I ran PET-OMAD-S calculations in UPET 0.3.1 for 9 crystals that contain indium, and the table collects the resulting density and elastic constant C11.

```
crystal,structure,density (g/cm³),C11 (GPa)
In7Au4Sb,P-43m,10.1,88
GaInS2,P4/mmm,5.2,96
In5As2P2N,R3m,5.4,105
Al2InAs3,I-4m2,4.4,111
Ga4InAs2P3,R3m,4.8,124
Ga3In2P5,R3m,4.4,125
InAg6Au,P4/mmm,11.6,146
GaIn3Cd2O8,R-3m,6.9,210
AlIn4N5,R3m,6.4,224
```

Among the crystals, 3 contain phosphorus. Their average density is 4.9 g/cm³, against 7.4 g/cm³ for the rest of the table. The elastic constant C11 does not say much about the density here. The two do not follow any clear pattern.